We report the lattice parameter a, formation energy and lattice parameter b of 6 crystals of space group P2/m that contain platinum, calculated at the LDA level with the unnamed plane-wave code. The mean atomic mass listed in the table is obtained from the composition alone and not from the calculations.

```
crystal,a (Å),formation energy (eV/atom),b (Å),mean atomic mass (u)
ZrPtSe2S2,5.8473,-0.9061,3.6486,85
TiPtSe2S2,5.5801,-0.8007,3.5149,78
NbPtSe2S2,5.5970,-0.5907,3.5100,85
CoPt2RuSi8,6.8369,-0.5193,3.8919,65
PtSnSe2S2,5.2948,-0.4782,3.7092,89
Cu3Pt,4.3087,-0.0759,2.6917,96
```

The mean atomic mass and the lattice parameter a broadly move in opposite directions: where the former is higher, the latter is usually smaller. ZrPtSe2S2 and TiPtSe2S2 run counter to this tendency. The mean atomic mass of ZrPtSe2S2 (85 u) exceeds that of TiPtSe2S2 (78 u), whereas the lattice parameter a of ZrPtSe2S2 (5.8473 Å) is larger than that of TiPtSe2S2 (5.5801 Å). The lattice parameter a is largest for CoPt2RuSi8, at 6.8369 Å, and smallest for Cu3Pt, at 4.3087 Å.